The following table collects effective hole mass, elastic constant C44, elastic constant C12 and elastic constant C13 for 11 crystals that contain tellurium. These are calculated values, obtained with PBEsol using VASP.

| crystal | structure | hole mass (mₑ) | C44 (GPa) | C12 (GPa) | C13 (GPa) |
|---|---|---|---|---|---|
| Tl2TeS4 | I4/m | 0.7 | 3.91 | -3.8 | 6.3 |
| KInTe2 | I4/mcm | 0.6 | 10.09 | 12.4 | 8.4 |
| Al2CdTe4 | P-42m | 0.6 | 19.82 | 34.8 | 22.8 |
| RbLuTe2 | R-3m | 0.3 | 21.09 | 15.5 | 19.4 |
| Zn2TeSe | I-42d | 0.2 | 35.74 | 46.2 | 46.5 |
| CuTeCN | P6_3mc | 0.3 | 7.57 | 28.8 | 24.8 |
| Na2TeO3 | P-3 | 2.9 | 9.36 | 31.1 | 14.1 |
| Al2TeC | I-42d | 0.4 | 79.56 | 55.3 | 77.8 |
| MnCdTeSe | R3m | 0.1 | 10.94 | 40.3 | 32.5 |
| CaIn2Te4 | I-4 | 1.0 | 7.96 | 16.7 | 15.9 |
| MgCd3Te2Se2 | P3m1 | 0.2 | 10.79 | 37.1 | 31.9 |

Of all the crystals listed, Na2TeO3 has the largest effective hole mass, at 2.9 mₑ. The smallest effective hole mass belongs to MnCdTeSe, at 0.1 mₑ. If we compare the elastic constant C13 with the effective hole mass, we see a general tendency for a higher elastic constant C13 to come with a smaller effective hole mass. We should not read too much into this tendency. For Al2TeC the elastic constant C13 is 77.8 GPa and for MgCd3Te2Se2 it is 31.9 GPa, so Al2TeC has the higher elastic constant C13. Its effective hole mass, however, is larger, at 0.4 mₑ against 0.2 mₑ. Among the crystals, 3 contain selenium. Their mean effective hole mass is 0.2 mₑ, against 0.8 mₑ for the other crystals.